For 7 nickel-doped crystals that contain iron, the substitution energy and change in volume per atom given here were calculated with PET-OMat-S, using UPET.

| crystal | crystal structure | defect | substitution energy (eV) | change in volume (%) |
|---|---|---|---|---|
| FeSi | CsCl type | Ni-doped, cell of 32 atoms | 0.809 | 0.59 |
| CaFe2As2 | I4/mmm | Ni-doped, cell of 25 atoms | −0.291 | 0.35 |
| Fe7Co | Im-3m | Ni-doped, cell of 32 atoms | 0.221 | 0.10 |
| GaFe3 | Fm-3m | Ni-doped, cell of 32 atoms | 0.204 | −0.09 |
| Fe3Ge | Cu3Au type | Ni-doped, cell of 32 atoms | −0.058 | −0.21 |
| FeCo2Si | Heusler | Ni-doped, cell of 32 atoms | 0.058 | −0.49 |
| Fe6PdPt | P4/mmm | Ni-doped, cell of 32 atoms | 0.632 | −1.40 |

Of all entries, the change in volume per atom is largest for Ni-doped FeSi and smallest for Ni-doped Fe6PdPt, the values being 0.59 % and −1.40 % respectively. Comparing the substitution energy with the change in volume per atom across the table reveals no evident trend. Only neutral defects are treated, and the energies assume that atoms are exchanged with the pure elements.